**Calculated work function and density of states near the Fermi level of films with (11-20) faces**

The following table gives the work function and density of states near the Fermi level of 12 films with (11-20) faces. Every value in it was calculated with LDA in SIESTA. Before these calculations, the structures had been relaxed with another method, namely r2SCAN.

| crystal | crystal structure | film | work function (eV) | DOS within 0.2 eV of the Fermi level (states/eV per atom) |
|---|---|---|---|---|
| In2AsP(11-20) | R-3m | 5.9 Å | 4.7 | 0.806 |
| CuAuSnBi(11-20) | P3m1 | 8.7 Å | 4.6 | 0.420 |
| Ag(11-20) | R-3m | 4.3 Å | 4.6 | 0.246 |
| Al6Cu3Ir(11-20) | P3m1 | 4.1 Å | 4.6 | 0.483 |
| Ta2CN(11-20) | P3m1 | 6.5 Å | 4.1 | 0.451 |
| AgRu(11-20) | R-3m | 9.5 Å | 4.5 | 1.459 |
| WSiC2(11-20) | R3m | 7.7 Å | 4.8 | 0.401 |
| NbWCN(11-20) | P3m1 | 8.7 Å | 4.2 | 0.509 |
| Zr2CS(11-20) | P6_3/mmc | 8.5 Å | 3.3 | 0.479 |
| HfB2(11-20) | P6/mmm | 6.3 Å | 4.3 | 0.376 |
| Sc3S2(11-20) | R-3m | 5.3 Å | 2.8 | 1.071 |
| NbSi2(11-20) | P6_422 | 8.7 Å | 4.2 | 0.354 |

If we sort the table by work function, Sc3S2(11-20) comes at one end with 2.8 eV and WSiC2(11-20) at the other with 4.8 eV. Knowing the density of states near the Fermi level of a crystal in this table tells us little about its work function.